We calculate the band gaps of 13 crystals that contain oxygen with PW91, using GPAW 26.7.0, and collect the results below. The crystal structures come from an earlier relaxation with PBE. We take the mean atomic mass from the formula. It is not a calculation result.

| crystal | band gap (eV) | mean atomic mass (u) |
|---|---|---|
| Ba2ZrPbO6 (P4/mmm) | 1.173 | 66.9 |
| BaTiO3 (P4mm) | 1.680 | 46.6 |
| Zn3TeO2 (Cmc2_1) | 0.372 | 59.3 |
| ZrTiPb2O6 (I4mm) | 2.277 | 64.9 |
| HfTiO4 (Cmmm) | 2.083 | 48.4 |
| In3Cu5O4 (C2/m) | 0.000 | 60.5 |
| ZnCdSn2O4 (P4/mmm) | 0.000 | 59.9 |
| Cs3K3Br2O2 (Fmmm) | 0.539 | 70.8 |
| Li2TaSbO6 (R-3) | 2.711 | 41.3 |
| SrCaTi2O6 (P4/mmm) | 1.866 | 31.9 |
| Lu2O3 (Ia-3) | 3.543 | 79.6 |
| LuGaO3 (R-3) | 3.546 | 58.5 |
| Mg3Zn4CdO8 (Pm) | 1.270 | 35.9 |

Zn3TeO2 and LuGaO3 share almost the same mean atomic mass (59.3 u, 58.5 u) and still differ clearly in band gap (0.372 eV, 3.546 eV). The mean atomic mass gives no useful indication of the band gap here. Splitting the table, the 3 crystals that contain zinc give a mean band gap of 0.547 eV, the remaining ones 1.942 eV.